For 10 crystals of space group P4mm, the volume per atom and degree of spin polarisation near the Fermi level were calculated with PBEsol. The calculations were run in VASP, and the results are collected in the table below.

\begin{tabular}{lrr}
\hline
crystal & volume per atom (Å³) & degree of spin polarisation (\%) \\
\hline
ScFeBC & 10.59 & 50.0 \\
Al2CoNi & 12.17 & 7.1 \\
BaYFeCuO5 & 12.46 & 10.7 \\
Mn3Fe3Sn2 & 13.31 & 14.3 \\
CoNiBi2O6 & 11.36 & 46.5 \\
MnAlCoNi & 11.52 & 32.2 \\
Fe2Co3Au3 & 13.25 & 58.9 \\
NiIrRuGe & 12.98 & 14.3 \\
Mn3Ni2Pt3 & 13.18 & 3.0 \\
InCoCu2 & 13.18 & 24.0 \\
\hline
\end{tabular}

The volume per atom ranges from 10.59 Å³ for ScFeBC to 13.31 Å³ for Mn3Fe3Sn2. In this table, the degree of spin polarisation near the Fermi level and the volume per atom show no clear relation.